The table below lists the minimum direct gaps of 15 crystals of space group Pmn2_1, calculated with PBE in CP2K 2026.2. For the relaxation of the structures, which was done first, PBEsol was used. The mean atomic mass is not a calculated result but follows directly from the chemical formula.

| crystal | mean atomic mass (u) | minimum direct gap (eV) |
|---|---|---|
| AlBN2 | 16.5 | 4.631 |
| GaAl3N4 | 25.8 | 3.375 |
| SiGeO4 | 27.5 | 2.761 |
| GaAlN2 | 31.2 | 2.928 |
| SnSiO4 | 35.1 | 1.909 |
| Si3Ge | 39.2 | 0.666 |
| InAlN2 | 42.5 | 1.107 |
| TiWO5 | 44.5 | 1.548 |
| TaNbO5 | 50.6 | 2.834 |
| Sr2Li2TeC | 54.8 | 0.708 |
| MgHf2CdO6 | 59.0 | 3.329 |
| Sr2Ca2SiGe | 59.4 | 0.392 |
| Ag3PS4 | 60.4 | 1.122 |
| Zn2TeSe | 84.3 | 0.852 |
| OsSnO | 108.3 | 0.304 |

Across the table, the mean atomic mass is usually lower where the minimum direct gap is larger. Against this tendency, the mean atomic mass of MgHf2CdO6 is higher than that of Si3Ge, 59.0 u as opposed to 39.2 u, even though MgHf2CdO6 has the larger minimum direct gap of the two (3.329 eV as opposed to 0.666 eV). In the case of Ag3PS4 and Sr2Li2TeC, too, the expected relation does not hold. The minimum direct gap of Ag3PS4 is larger (1.122 eV versus 0.708 eV for Sr2Li2TeC), but the mean atomic mass of Ag3PS4 is higher (60.4 u versus 54.8 u). Of the crystals listed, AlBN2 has the largest minimum direct gap, at 4.631 eV, and OsSnO has the smallest, at 0.304 eV. A mean minimum direct gap of 3.010 eV is found for the 4 crystals that contain aluminium, against 1.493 eV for all others in the table.